**Crystals of space group Pm: net spin moments per atom**

I calculated the net spin moments per atom of 8 crystals of space group Pm with LDA, using GPAW, and put the results in the table below. The crystal structures come from a prior PBE+D3(BJ) relaxation. The mean atomic mass in the table is taken from the formula and is not a calculation result.

```
crystal     net moment per atom (μB)  mean atomic mass (u)
VInP2Cl2                       0.333                 49.77
ZrV3Te2Se6                     0.202                 81.09
ZrVTe2Se2                      0.177                 92.55
TiVTe2Se2                      0.145                 85.33
VPtSe3S                        0.145                 85.83
VPtTe2Se2                      0.144                109.86
VAlSe2S2                       0.000                 50.00
V2Mo2SeS7                      0.000                 49.76
```

The net spin moment per atom tells you little about the mean atomic mass in this table. I don't see a consistent pattern.

Whether all of these crystals can be made is not something these calculations show. Some of them exist only on paper.